The table reports density and volume per atom for 15 crystals of space group I4/m. These values were not measured but calculated, with PET-MAD-S 1.6 in UPET 0.3.1. The mean atomic mass is not a result of the calculations but follows directly from the chemical formula.

```
crystal    mean atomic mass (u)  density (g/cm³)  volume per atom (Å³)
MgZn2WO6                  43.49            6.691                 10.79
Sc4InN5                   36.47            5.231                 11.58
Ca2ZnWO6                  42.54            6.048                 11.68
CuWPb2O6                  75.78            9.827                 12.80
TiSnPb2O6                 67.70            8.760                 12.83
Ca4ZnO5                   30.57            3.919                 12.95
YIn4N5                    61.82            7.883                 13.02
MoTeO6                    39.94            5.089                 13.03
Sr2PtTeO6                 59.39            7.296                 13.52
V5S4                      42.55            5.030                 14.05
PtIr4                    192.79           22.194                 14.42
WMo4                     113.53           11.883                 15.86
Nb5Te4                   108.33            8.048                 22.35
CuWPb2Se6                113.56            7.955                 23.70
Ga2Te5                   111.06            5.689                 32.42
```

The volume per atom is largest for Ga2Te5 (32.42 Å³) and smallest for MgZn2WO6 (10.79 Å³). In most cases, the volume per atom is larger where the mean atomic mass is higher. Counter to the trend, MgZn2WO6 shows a volume per atom of 10.79 Å³, which is smaller than the 12.95 Å³ found for Ca4ZnO5, even though MgZn2WO6 has the higher mean atomic mass (43.49 u against 30.57 u). For the remaining crystals the mean volume per atom is 13.97 Å³, whereas for the 4 crystals that contain tellurium it is 20.33 Å³.